# Results for crystals of 5 elements: formation energy and band gap

This table covers 7 crystals of 5 elements. Their formation energy and band gap come from PBEsol calculations run in VASP. No calculation enters the mean atomic mass, which the formula alone fixes.

```
crystal	structure	formation energy (eV/atom)	mean atomic mass (u)	band gap (eV)
LuYSc2Ta4O16	C2	-3.2819	56	3.74
Mg2Cd6TeSe4S3	Cm	-0.7189	79	0.98
KLaNbBiO6	F-43m	-2.2897	58	0.60
Li4Al2Ga4GeSn	Cm	-0.2066	46	0.00
Mg3ZnBe2Cd2S8	P2	-1.0194	40	2.56
GaIn3Sb2AsP	Pmm2	-0.1121	95	0.00
Ni2PdPtSi3Ge	Pm	-0.5887	72	0.00
```

In most pairs, the crystal with the higher formation energy has the smaller band gap. Compare Mg2Cd6TeSe4S3 with KLaNbBiO6: the formation energy is -0.7189 eV/atom against -2.2897 eV/atom, while the band gap is 0.98 eV against 0.60 eV, so Mg2Cd6TeSe4S3 has the larger band gap despite the higher formation energy.

Whether every one of these crystals can be made is not settled by such calculations. Some are known only on paper.